Computed mean nearest-neighbour distance and bulk modulus of crystals of space group P2/m

Here 20 crystals of space group P2/m appear with their mean nearest-neighbour distance and bulk modulus, each computed with PET-OMat-S+D3(BJ) using UPET.

```
crystal      mean nearest-neighbour distance (Å)  bulk modulus (GPa)
YScAlInN4                                 2.1947               187.1
ZrSiS4                                    2.3864                41.8
PtSnS4                                    2.4255                47.9
GeSnS4                                    2.4606                38.9
ZnCdCl4                                   2.5092                22.4
TaAsBr8                                   2.5208                15.3
ScAgCl4                                   2.5234                15.2
MgCdCl4                                   2.5404                21.3
ZrSn3S8                                   2.5703                38.5
ZrPtSe4                                   2.5809                36.7
TaBiBr8                                   2.5881                13.6
ZrSnSe2S2                                 2.6219                35.9
NaLaMg4P4                                 2.6308                58.0
ZrHfSe4                                   2.6716                40.9
ScAgBr4                                   2.6812                17.6
NaLaMg4As4                                2.7163                52.3
CaCdBr4                                   2.8282                17.1
NaLaMg4Sb4                                2.9136                41.9
Bi2Sb2Te5Se                               3.0273                39.2
LiInBi8Te14                               3.0473                41.5
```

Knowing the bulk modulus tells us little about the mean nearest-neighbour distance here. The bulk modulus barely separates ZrSiS4 (41.8 GPa) from NaLaMg4Sb4 (41.9 GPa), while the mean nearest-neighbour distance does: 2.3864 Å against 2.9136 Å. Along NaLaMg4P4 2.6308 Å, NaLaMg4As4 2.7163 Å, NaLaMg4Sb4 2.9136 Å, one element descends its group and the mean nearest-neighbour distance rises step by step.